Computed values for crystals of space group Amm2: lattice parameter a and effective electron mass

The table lists the lattice parameter a and effective electron mass of 8 crystals of space group Amm2. All values were calculated with LDA+U in SIESTA 5.4.2.

```
crystal    a (Å)  electron mass (mₑ)
Ba2TiSnO6  8.042                0.31
TiSnPb2O6  7.926                0.48
HfTiGe2O6  7.700                0.52
Li8SnPbO8  6.423                0.54
Li8ZrSnO8  6.326                0.71
Li8TiSnO8  6.194                0.76
Li8GeSnO8  6.159                0.59
Li8SiSnO8  6.056                0.67
```

The lattice parameter a ranges from 6.056 Å for Li8SiSnO8 to 8.042 Å for Ba2TiSnO6. When the crystals are compared, a larger effective electron mass is usually matched by a smaller lattice parameter a. One exception is Li8ZrSnO8 compared with Li8GeSnO8: Li8ZrSnO8 has the larger effective electron mass of the two (0.71 mₑ against 0.59 mₑ), yet its lattice parameter a is larger (6.326 Å against 6.159 Å). If only the 5 crystals that contain lithium are taken, the mean lattice parameter a is 6.232 Å. For the others, the mean is 7.889 Å.

The calculations leave open whether all of these crystals can be made. Some are known only on paper.